Calculated density and volume per atom for crystals of three elements

This table holds the density and volume per atom of 17 crystals of three elements. The numbers come from r2SCAN calculations run in VASP 6.6.1. The column with mean atomic mass is not a result of the calculations. It follows directly from the formula.

```
crystal                    mean atomic mass (u)  density (g/cm³)  volume per atom (Å³)
WGe2H4 (I4/mmm)                              48            7.392                  10.7
Nb2PC (P6_3/mmc)                             57            6.963                  13.6
In2CdO4 (spinel)                             58            6.880                  14.0
AlGaBi2 (P-4m2)                             129            6.623                  32.3
ZrTiN2 (R-3m)                                42            6.411                  10.8
SrPbH4 (F-43m)                               50            6.015                  13.8
In3BAs4 (I-42m)                              82            5.674                  24.0
TiPbS3 (cubic perovskite)                    70            5.416                  21.5
Ga4As3P (I-42m)                              67            5.025                  22.1
Ga4As3P (P-43m)                              67            5.024                  22.1
Al2InN3 (P3m1)                               35            4.838                  12.1
Ga4SbP3 (P3m1)                               62            4.602                  22.3
SrHI (P4/nmm)                                72            4.473                  26.7
GaInP2 (R3m)                                 62            4.459                  22.9
Ga4AsP3 (Amm2)                               56            4.448                  20.8
KBrF3 (R3m)                                  35            3.208                  18.2
Al2Si2C (R-3m)                               24            3.192                  12.7
```

In this table, density and volume per atom show no clear relation. To get the density, divide the mean atomic mass by the volume per atom. Use u and Å³, then multiply by 1.6605. The result is in g/cm³. Of all crystals in the table, WGe2H4 has the highest density (7.392 g/cm³). Al2Si2C has the lowest density (3.192 g/cm³).